Computed electron affinity, band gap, surface energy and ionisation energy for a set of films that contain silver

The table below gives the electron affinity, band gap, surface energy and ionisation energy of 7 films that contain silver, as calculated with PBEsol in VASP.

| crystal | crystal structure | film | electron affinity (eV) | band gap (eV) | surface energy (J/m²) | ionisation energy (eV) |
|---|---|---|---|---|---|---|
| Na3Ag2Cl5(010) | Immm | 5.5 Å | 3.1 | 2.257 | 0.2 | 5.3 |
| LiAgCl2(11-20) | R-3m | 5.6 Å | 3.1 | 2.220 | 0.3 | 5.3 |
| In2Ag3BiO6(010) | C2/m | 15.3 Å | 3.6 | 1.517 | 0.8 | 5.1 |
| Ag3AsS4(100) | Pmn2_1 | 3.9 Å | 4.1 | 1.418 | 0.4 | 5.5 |
| AlAgTe2(11-20) | P3m1 | 8.8 Å | 4.1 | 1.192 | 0.1 | 5.3 |
| KAg2SbTe4(100) | I-42m | 11.0 Å | 4.2 | 0.480 | 0.2 | 4.7 |
| AgCl(110) | rock salt | 9.6 Å | 4.7 | 0.789 | 0.4 | 5.5 |

The electron affinity generally decreases as the band gap increases. Where the band gap is larger, the electron affinity is for the most part smaller. The tendency does not hold for AgCl(110) and KAg2SbTe4(100). With a band gap of 0.789 eV, AgCl(110) lies above KAg2SbTe4(100) at 0.480 eV, yet the electron affinity of AgCl(110) is larger, with 4.7 eV against 4.2 eV.